In the following table, 17 crystals of four elements are compared by their minimum optical phonon frequency and volume per atom, as calculated with PET-OMAD-S in UPET 0.3.1.

```
crystal      structure  min. optical phonon at Γ (cm⁻¹)  volume per atom (Å³)
Ge4Te2SeS         C2/m                            -87.8                22.916
Zr2TiNbSi4        Pmmm                            -60.2                16.163
CsSnI2Cl          Pmmm                            -44.0                40.473
Zn2PbTe2Se        Imm2                             26.1                31.062
ZnCd3TeSe3        P3m1                             26.4                28.112
MgZnCdSe3         P3m1                             37.3                25.512
Ge6Te2Se3S          Pm                             50.5                22.944
TaNb2WGe4          R3m                             64.9                17.339
GaBSbP            P3m1                             75.8                18.891
Sc2ZnSnN4           Pm                            100.2                13.770
TaNbVC2            R3m                            100.9                11.710
NbW2Mo2Si10       Fmmm                            101.1                13.528
TaAl7CuMo2          Cm                            108.2                14.815
TaMo2CN2         P-6m2                            132.1                10.223
TiMoSi2Ge2          C2                            137.7                14.299
HfInIrRu         F-43m                            149.3                16.369
ZrHfTiN3          Imm2                            151.9                10.876
```

A higher minimum optical phonon frequency tends to go with a smaller volume per atom, although the relation is not strict. The tendency does not hold for Ge6Te2Se3S and Zr2TiNbSi4: Ge6Te2Se3S has the higher minimum optical phonon frequency of the two, 50.5 cm⁻¹ against -60.2 cm⁻¹, but its volume per atom, 22.944 Å³, is larger than that of Zr2TiNbSi4, 16.163 Å³.

In the table of phonon frequencies, a negative value denotes an imaginary frequency, which indicates that the structure is not stable in this form.